Calculations with PBEsol in SIESTA supply the ionisation energy, mean nearest-neighbour distance and surface energy of 7 films with (111) faces, which the following table sets side by side.

```
crystal        crystal structure    film  ionisation energy (eV)  mean nearest-neighbour distance (Å)  surface energy (J/m²)
CaF2(111)               fluorite  15.7 Å                   7.891                               2.3444                  0.492
Rb2SnCl6(111)              Fm-3m  17.5 Å                   6.782                               2.7038                  0.089
Cs2TiCl6(111)              Fm-3m  11.8 Å                   6.500                               2.6120                  0.095
Cs2TeCl6(111)              Fm-3m  18.1 Å                   6.157                               2.8155                  0.086
PdSe2(111)                  Pa-3   3.6 Å                   5.336                               2.4212                  0.846
Li2O(111)           antifluorite  13.4 Å                   3.850                               2.0050                  0.698
Ba2Si(111)          antifluorite   4.6 Å                   0.874                               3.4348                  0.470
```

The table shows an opposing tendency: a larger mean nearest-neighbour distance usually goes with a lower surface energy. The trend does not hold for Ba2Si(111) and Rb2SnCl6(111). The mean nearest-neighbour distance of Ba2Si(111) (3.4348 Å) exceeds that of Rb2SnCl6(111) (2.7038 Å), while the surface energy of Ba2Si(111) (0.470 J/m²) is higher than the 0.089 J/m² of Rb2SnCl6(111). No crystal here has a mean nearest-neighbour distance above that of Ba2Si(111), 3.4348 Å, and none falls below that of Li2O(111), 2.0050 Å.